Table of transverse speed of sound, mean nearest-neighbour distance, linear thermal expansion coefficient at 300 K and heat capacity at 300 K for crystals of two elements

Each row gives transverse speed of sound, mean nearest-neighbour distance, linear thermal expansion coefficient at 300 K and heat capacity at 300 K for one of 9 crystals of two elements. The numbers were calculated with PBEsol, using VASP.

| crystal | structure | transverse speed of sound (km/s) | mean nearest-neighbour distance (Å) | linear thermal expansion at 300 K (×10⁻⁶/K) | isobaric heat capacity at 300 K (J/(K·mol of atoms)) |
|---|---|---|---|---|---|
| ScPd | CsCl type | 2.421 | 2.829 | 13.2 | 24.98 |
| Zr3Hg | Pm-3n | 2.643 | 2.843 | 9.1 | 24.85 |
| TaPd | P4/mmm | 2.385 | 2.783 | 8.1 | 24.84 |
| NbRh3 | Cu3Au type | 3.754 | 2.718 | 7.3 | 24.18 |
| Li5Mg3 | Cmmm | 3.078 | 2.935 | 31.7 | 23.56 |
| TiOs | CsCl type | 3.218 | 2.651 | 5.6 | 23.00 |
| MgS | zinc blende | 2.971 | 2.446 | 4.6 | 21.96 |
| RuSi | P2_13 | 3.640 | 2.379 | 5.6 | 21.59 |
| Be5Pd | F-43m | 5.413 | 2.224 | 10.8 | 17.51 |

Crystals with a higher heat capacity at 300 K mostly have a larger mean nearest-neighbour distance as well. An example against the trend: ScPd has a heat capacity at 300 K of 24.98 J/(K·mol of atoms), Li5Mg3 one of 23.56 J/(K·mol of atoms). The mean nearest-neighbour distance of ScPd is 2.829 Å, which is smaller than 2.935 Å for Li5Mg3. The largest mean nearest-neighbour distance in the table belongs to Li5Mg3, at 2.935 Å. The smallest belongs to Be5Pd, at 2.224 Å.